Maximum atomic spin moment and formation energy of crystals of three elements

Below are the calculated maximum atomic spin moment and formation energy of 11 crystals of three elements. The calculations used PBE+U as implemented in VASP 6.6.1.

```
crystal,structure,max. spin moment of an atom (μB),formation energy (eV/atom)
Gd3ReC7,Cmcm,6.9,0.214
Gd2Tl9Ru3,Cmcm,7.0,0.174
Gd2In8Fe,P4/mmm,7.0,-0.261
GdCdBi2,P6/mmm,7.0,-0.330
Gd3Al7Ag2,R-3m,7.0,-0.446
Eu5MgSb3,P6_3/mcm,6.8,-0.817
Na6MnO5,I4mm,3.2,-1.631
CrFe2O4,Imma,4.3,-1.922
Nb2Mn2O7,Fd-3m,4.7,-2.600
BaMnF5,P2_12_12_1,3.8,-3.446
Ba4Fe3F14,P-62m,3.8,-3.509
```

Of the crystals in the table, 5 contain gadolinium. Their mean maximum atomic spin moment is 7.0 μB, against 4.4 μB for the others. Crystals with a higher formation energy tend to have a larger maximum atomic spin moment as well, though not in every case. The comparison of Gd3ReC7 with GdCdBi2 runs against the tendency: the formation energy of Gd3ReC7 is higher (0.214 eV/atom against −0.330 eV/atom), whereas its maximum atomic spin moment is smaller (6.9 μB against 7.0 μB).